## The band gap and effective hole mass of crystals of space group Cm

I ran vdW-DF-cx calculations in SIESTA 5.4.2 for 10 crystals of space group Cm, and the table collects the resulting band gap and effective hole mass. The geometries were relaxed beforehand, using PBE+D3(BJ). No calculation lies behind the mean atomic mass. The formula fixes it.

| crystal | band gap (eV) | mean atomic mass (u) | hole mass (mₑ) |
|---|---|---|---|
| AlInS3 | 0.993 | 48 | 0.7 |
| W2MoSe3S3 | 0.858 | 89 | 0.7 |
| WMoSeS3 | 0.788 | 76 | 0.7 |
| Hf2Sn2Se7S | 0.539 | 98 | 0.6 |
| AlInSe3 | 0.483 | 76 | 0.6 |
| Hf3SeS5 | 0.675 | 86 | 0.6 |
| Sn5Se3S7 | 0.697 | 70 | 0.5 |
| HfSnSe2S2 | 0.632 | 87 | 0.3 |
| Hf3Se2S4 | 0.622 | 91 | 0.3 |
| In2SeS | 0.513 | 85 | 0.2 |

I see a general tendency for the band gap to be larger when the effective hole mass is larger. It is a tendency, not a law. AlInSe3 and HfSnSe2S2 break the pattern. With 0.6 mₑ, AlInSe3 has the larger effective hole mass (against 0.3 mₑ for HfSnSe2S2), while its band gap of 0.483 eV is smaller than the 0.632 eV of HfSnSe2S2. AlInS3 has the largest band gap here (0.993 eV), while AlInSe3 sits at the other end with 0.483 eV.